Density, Poisson's ratio and transverse speed of sound in crystals that contain chlorine

This table holds density, Poisson's ratio and transverse speed of sound of 8 crystals that contain chlorine. Each value is a PBE+D3(BJ) result from SIESTA.

| crystal | structure | density (g/cm³) | Poisson's ratio | transverse speed of sound (km/s) |
|---|---|---|---|---|
| CsSnI2Cl | Pmmm | 4.3 | 0.3282 | 1.3 |
| Cs2CdCl4 | I4/mmm | 3.7 | 0.3371 | 1.5 |
| Cs2CdCl2F2 | I4/mmm | 4.0 | 0.3488 | 1.5 |
| LiAgCl2 | R-3m | 4.1 | 0.3513 | 1.8 |
| Mg2AsCl | R3m | 2.5 | 0.3574 | 1.8 |
| KSr2AsCl2 | P-6m2 | 3.2 | 0.2890 | 2.1 |
| KCl | rock salt | 2.0 | 0.2809 | 2.3 |
| Mg2PCl | R3m | 1.9 | 0.3567 | 2.4 |

Crystals with a higher density mostly have a lower transverse speed of sound. Against the trend, LiAgCl2 has a higher density than Cs2CdCl4, 4.1 g/cm³ against 3.7 g/cm³, and a transverse speed of sound that is higher, 1.8 km/s against 1.5 km/s. Of all entries, Mg2PCl shows the highest transverse speed of sound (2.4 km/s) and CsSnI2Cl the lowest (1.3 km/s). Averaged over the 3 crystals that contain caesium, the transverse speed of sound comes to 1.4 km/s. Over the others it comes to 2.1 km/s.